Data on defect formation energy and maximum shift of a host atom for point defects in crystals that contain carbon

The table below holds the defect formation energy and maximum shift of a host atom of 9 point defects in crystals that contain carbon, obtained from MACE-MPA-0 calculations performed in MACE.

```
crystal  crystal structure                                                                              defect  defect formation energy (eV)  max. shift of a host atom (Å)
Si7SnC8              F-43m                                 C vacancy (next to 3 Si and 1 Sn), cell of 31 atoms                         1.613                          0.454
Ga2CS                 P3m1  Ga vacancy (3-fold site), +2% biaxial strain in the (0001) plane, cell of 35 atoms                         2.414                          0.383
GeSnC2                   –                          C vacancy (next to 2 Ge and 1 Sn), sheet, cell of 31 atoms                        -0.502                          0.240
Al3InC3              P-6m2                                                 Al-on-In antisite, cell of 28 atoms                        -0.554                          0.211
TiTaWC3               Amm2                                          Ta vacancy (site 1 of 2), cell of 23 atoms                         4.975                          0.134
Ti4TaC4               I4/m                                                    C interstitial, cell of 37 atoms                        -1.865                          0.088
Zr3C2                 R-3c                                                         C vacancy, cell of 29 atoms                         1.846                          0.076
ZrTaC2                R-3m                                                        Zr vacancy, cell of 27 atoms                         5.777                          0.065
LiBC              P6_3/mmc                                                   B-on-C antisite, cell of 54 atoms                         1.472                          0.060
```

No consistent trend connects the maximum shift of a host atom with the defect formation energy here. The largest maximum shift of a host atom belongs to the C vacancy in Si7SnC8 (0.454 Å), the smallest to the B-on-C antisite in LiBC (0.060 Å). Crystals that contain tantalum, 3 in number, average 0.096 Å in maximum shift of a host atom, while the rest average 0.237 Å.